Calculated values of density and elastic constant C44 for crystals that contain bismuth

The table below lists the density and elastic constant C44 of 16 crystals that contain bismuth, which I calculated with SevenNet-l3i5 in SevenNet.

```
crystal	structure	density (g/cm³)	C44 (GPa)
Ca3TiBi2C	P-6m2	5.48	22
AlCdBiTe	R3m	5.66	9
GaCdBiTe	R3m	6.15	11
Al2RuBiO6	R3	7.16	70
MgBi2O6	P4_2/mnm	7.41	50
LiBiO2	R-3m	7.48	20
Bi3Sb5	R3m	7.55	16
Cd2BiSbO6	R3	7.57	30
YScBi2O6	P3m1	7.58	53
ScFeBi2O6	R3	7.59	44
AgBiO2	R-3m	7.64	8
Mn3Ni3BiP2	P-6	8.40	32
Cr3NiBi4	P-3m1	9.49	31
ZnPd6BBi	P-6	11.16	47
FeRu2Bi	Heusler	12.12	2
Hf6BiSb	P-6m2	13.09	12
```

The elastic constant C44 and the density do not appear to be related in any clear way here. Averaged over the 7 crystals that contain oxygen, the elastic constant C44 is 39 GPa. For the remaining crystals, the mean is 20 GPa.